## Computed net spin moments per atom, crystals of four elements

GPAW was used with PBE+U to calculate the net spin moments per atom of the 13 crystals of four elements tabulated below. The calculations use structures previously relaxed with a different method, PBEsol. Please note that the mean atomic mass is fixed by the formula alone and is not one of the calculated quantities.

```
crystal	mean atomic mass (u)	net moment per atom (μB)
Ti2ZnNiO6 (R3)	32	0.200
NiAg2GeO4 (Pmm2)	51	0.165
CuWPb2O6 (Fm-3m)	76	0.100
BaY2NiO5 (Immm)	50	0.222
Li4TaCo3O8 (R-3m)	32	0.625
NbVIr2O8 (Pm)	55	0.133
Sr2VSbO6 (Fm-3m)	44	0.200
InFeH2O4 (Amm2)	30	0.000
CaLaNi2O6 (Fm-3m)	39	0.101
MnCoAg2O4 (I-4m2)	49	0.960
SrFeTeO (Cmcm)	72	0.995
VMn3Ag2O8 (R-3m)	40	0.857
ZnCoSeO (P3m1)	55	0.743
```

Of the crystals listed, InFeH2O4 has the smallest net spin moment per atom (0.000 μB) and SrFeTeO the largest (0.995 μB). The mean atomic mass of a crystal here gives little indication of its net spin moment per atom. Taking only the 3 crystals that contain cobalt, the mean net spin moment per atom comes to 0.776 μB. The other crystals give a mean of 0.297 μB.